**Maximum atomic spin moment and gap between filled and empty levels for point defects in crystals that contain bromine**

The table below lists the maximum atomic spin moment and gap between filled and empty levels of 17 point defects in crystals that contain bromine, calculated with r2SCAN in GPAW.

| crystal | crystal structure | defect | max. spin moment of an atom (μB) | gap between filled and empty levels (eV) |
|---|---|---|---|---|
| RbBr | rock salt | 6.25% S | 0.459 | 0.000 |
| Sr3AsBr3 | Pm-3m | Br-on-As antisite, cell of 28 atoms | 0.000 | 0.000 |
| Rb2TeBr6 | Fm-3m | Br interstitial, cell of 37 atoms | 0.360 | 0.000 |
| Y2CdP2Br2 | R3m | 12.5% Se | 0.073 | 0.000 |
| Cs2BrCl | P4/mmm | Cs vacancy, cell of 31 atoms | 0.059 | 0.000 |
| CsK3IBr3 | Pm-3m | Cs vacancy, cell of 31 atoms | 0.089 | 0.000 |
| Ca2Br3Cl | Pm | Ag-doped, cell of 24 atoms | 0.329 | 0.225 |
| Mg4AsBr3Cl2 | P-62m | Te-doped, cell of 30 atoms | 0.382 | 0.468 |
| CsCdBr3 | P6_3/mmc | In-doped, cell of 30 atoms | 0.277 | 0.478 |
| CdBr2 | – | Ga-doped, sheet, cell of 36 atoms | 0.329 | 0.567 |
| RbKIBr | P4/mmm | Te-doped, cell of 32 atoms | 0.359 | 0.647 |
| BaBrF | P4/nmm | Se-doped, cell of 24 atoms | 0.357 | 0.824 |
| CaBr2 | P4_2/mnm | Br vacancy, cell of 23 atoms | 0.032 | 0.875 |
| LiBr | wurtzite | Br interstitial, cell of 37 atoms | 0.319 | 0.959 |
| BaBr2 | Pnma | Se-doped, cell of 24 atoms | 0.360 | 1.082 |
| ZnH8Br2N4 | C2/m | Si-doped, cell of 30 atoms | 0.227 | 1.116 |
| Li3BrCl2 | Immm | Se-doped, cell of 30 atoms | 0.335 | 1.172 |

No clear connection between maximum atomic spin moment and gap between filled and empty levels appears in these data. For Ga-doped CdBr2 and Se-doped Li3BrCl2, the maximum atomic spin moment is nearly identical (0.329 μB, 0.335 μB), while the gap between filled and empty levels is 0.567 eV and 1.172 eV respectively.